Computed minimum direct gap and mean nearest-neighbour distance for crystals that contain carbon

The table lists 7 crystals that contain carbon with their minimum direct gap and mean nearest-neighbour distance. All values were calculated with PBEsol in GPAW.

| crystal | minimum direct gap (eV) | mean nearest-neighbour distance (Å) |
|---|---|---|
| GeCO4 (I-4) | 5.00 | 1.46 |
| GeSnC2 (Cm) | 1.94 | 2.03 |
| CsLu2AsC (P4mm) | 0.67 | 2.65 |
| Sc2SeC (R3m) | 0.65 | 2.23 |
| BaP2C (R-3m) | 0.64 | 2.05 |
| GeSe4C (C2/m) | 0.58 | 2.04 |
| Al4SeCN2 (I-42m) | 0.38 | 2.00 |

The minimum direct gap ranges from 0.38 eV for Al4SeCN2 to 5.00 eV for GeCO4. Across these crystals, the minimum direct gap says little about the mean nearest-neighbour distance. The 3 crystals that contain germanium have a mean minimum direct gap of 2.51 eV. The others have a mean of 0.58 eV.